### Mean nearest-neighbour distance, work function and density of states near the Fermi level of films with (11-20) faces that contain oxygen

Given below are mean nearest-neighbour distance, work function and density of states near the Fermi level of 10 films with (11-20) faces that contain oxygen, as calculated with PBEsol using Quantum ESPRESSO 7.5.

```
crystal	crystal structure	film	mean nearest-neighbour distance (Å)	work function (eV)	DOS within 0.2 eV of the Fermi level (states/eV per atom)
Hf5Se3O2(11-20)	–	9 Å, O at the surface	2.39	4.31	0.548
BaHfO2(11-20)	R3m	3.7 Å	2.19	2.29	0.532
TiO(11-20)	WC type	8.4 Å	2.06	3.83	0.756
Ti2CO(11-20)	R-3m	7.5 Å	2.04	3.26	0.464
NbVCO(11-20)	R3m	9.1 Å	2.01	3.78	0.625
LiMoO2(11-20)	R-3m	8.3 Å	2.00	3.27	0.322
CoPtSeO(11-20)	R3m	4.6 Å	1.99	5.04	0.931
ZnCoSO(11-20)	P3m1	5.2 Å	1.97	4.92	0.542
LaCuO3(11-20)	R-3c	5.5 Å	1.96	6.18	0.593
TiCuO2(11-20)	R-3m	4.4 Å	1.87	3.50	0.351
```

- The largest work function is found for LaCuO3(11-20) (6.18 eV), the smallest for BaHfO2(11-20) (2.29 eV).
- Where the work function is larger, the density of states near the Fermi level is usually higher as well.
- Against this trend, the density of states near the Fermi level of ZnCoSO(11-20) (0.542 states/eV per atom) is lower than that of NbVCO(11-20) (0.625 states/eV per atom), even though the work function of ZnCoSO(11-20) (4.92 eV) is larger than that of NbVCO(11-20) (3.78 eV).